### Table of mean nearest-neighbour distance, ionisation energy and band gap for films that contain sulfur

I ran PBE calculations in VASP for 10 films that contain sulfur and collected their mean nearest-neighbour distance, ionisation energy and band gap in the table below.

```
crystal         crystal structure                    film  mean nearest-neighbour distance (Å)  ionisation energy (eV)  band gap (eV)
Ag2SO4(001)                  Fddd                   6.1 Å                                1.707                     6.5          1.714
ZnS(10-10)                      –  13 Å, S at the surface                                2.311                     6.0          2.184
LiNbS3(11-20)                 R3c                   9.5 Å                                2.312                     6.4          1.202
Al2Rh4S9(0001)                  –  8 Å, Al at the surface                                2.331                     6.1          0.836
ZnHgTeS(11-20)               P3m1                   8.6 Å                                2.441                     5.6          1.140
MgHg4S5(11-20)                R3m                   4.2 Å                                2.464                     5.8          1.526
NaS(10-10)                  P-62m                  17.7 Å                                2.488                     3.8          0.385
K2TaAgS4(010)                Fddd                  16.9 Å                                2.565                     5.1          1.842
BaSnS2(010)                P2_1/c                  12.5 Å                                2.725                     3.9          1.861
Pb2SeS(11-20)                P3m1                  10.1 Å                                2.789                     4.5          1.522
```

- Crystals with a higher ionisation energy tend to have a smaller mean nearest-neighbour distance, though not in every case.
- Not every crystal fits. Compared with NaS(10-10), Pb2SeS(11-20) has a higher ionisation energy (4.5 eV versus 3.8 eV) but a larger mean nearest-neighbour distance (2.789 Å versus 2.488 Å).
- With values of 6.5 eV and 6.4 eV, Ag2SO4(001) and LiNbS3(11-20) are almost equal in ionisation energy, yet their mean nearest-neighbour distance differs clearly: 1.707 Å against 2.312 Å.